I calculated the density of states near the Fermi level, volume per atom, formation energy and density of 7 crystals of space group Fmmm with PBE in VASP 6.6.1, and the table below lists the results.

```
crystal      DOS within 0.2 eV of the Fermi level (states/eV per atom)  volume per atom (Å³)  formation energy (eV/atom)  density (g/cm³)
ZrTi2Sn2Pb2                                                      0.810                 23.31                        0.02            8.536
CaBiI                                                            0.297                 34.65                       -0.86            6.005
MnSnBi                                                           0.618                 22.67                        0.12            9.342
CaPI                                                             0.667                 31.23                       -0.79            3.509
Ta2Mo                                                            0.915                 17.38                       -0.07           14.578
W5Mo2                                                            0.496                 16.07                       -0.01           16.404
BaSbBr                                                           0.650                 39.33                       -1.25            4.771
```

I get the lowest formation energy for BaSbBr (-1.25 eV/atom) and the highest formation energy for MnSnBi (0.12 eV/atom). Where the formation energy is higher, the volume per atom is usually smaller. The rule is not strict. ZrTi2Sn2Pb2 and Ta2Mo do not fit the trend: formation energy 0.02 eV/atom against -0.07 eV/atom, yet volume per atom 23.31 Å³ against 17.38 Å³, so the volume per atom of ZrTi2Sn2Pb2 is larger.